# Computed distance to the site's neighbours and change in volume per atom of point defects in crystals that contain carbon

Below are the distance to the site's neighbours and change in volume per atom of 13 point defects in crystals that contain carbon. All values come from PET-OMat-S calculations run in UPET.

| crystal | crystal structure | defect | mean distance to neighbours (Å) | change in volume (%) |
|---|---|---|---|---|
| NbWCN | P3m1 | 11.1% Ta | 2.2392 | -0.1 |
| Sc2BC2 | I4/mmm | Zr-doped, cell of 25 atoms | 2.3283 | 0.0 |
| SiC | zinc blende | 12.5% N | 1.9167 | -1.8 |
| Nb2C | CdI2 type | Ti-doped, cell of 27 atoms | 2.1652 | -0.5 |
| TaWSi2C4 | P3m1 | P-doped, cell of 32 atoms | 2.2937 | 2.9 |
| NbMoCN | R3m | Sb-doped, cell of 28 atoms | 2.2672 | 2.4 |
| Ti2CN | R-3m | Mn-doped, cell of 28 atoms | 2.1121 | -1.1 |
| VInC2 | R3m | 25% P | 2.4042 | 13.5 |
| Ti2AlC | P6_3/mmc | Ta-doped, cell of 32 atoms | 2.1376 | 0.3 |
| Si4Ge3C | P-43m | N-doped, cell of 32 atoms | 1.9926 | -4.9 |
| HfNbAlC | P-3m1 | Ti-doped, cell of 32 atoms | 2.1469 | -1.1 |
| MoSiC2 | P6_3mc | As-doped, cell of 32 atoms | 2.4373 | 3.6 |
| Ta2AlC | P6_3/mmc | Zn-doped, cell of 32 atoms | 2.9893 | 0.0 |

- Of all the crystals listed, VInC2 with 25% P has the largest change in volume per atom at 13.5 %, while N-doped Si4Ge3C has the smallest at -4.9 %.
- As a rule of thumb for this table, the larger the distance to the site's neighbours, the larger the change in volume per atom, although the trend is not strict.
- The trend does not hold for Zn-doped Ta2AlC and P-doped TaWSi2C4. The distance to the site's neighbours is 2.9893 Å for Zn-doped Ta2AlC and 2.2937 Å for P-doped TaWSi2C4, while the change in volume per atom is 0.0 % for Zn-doped Ta2AlC, which is smaller than the 2.9 % of P-doped TaWSi2C4.
- A good pair to compare is VInC2 with 25% P and As-doped MoSiC2. Their distances to the site's neighbours are close, at 2.4042 Å and 2.4373 Å, while their changes in volume per atom are well apart, at 13.5 % and 3.6 %.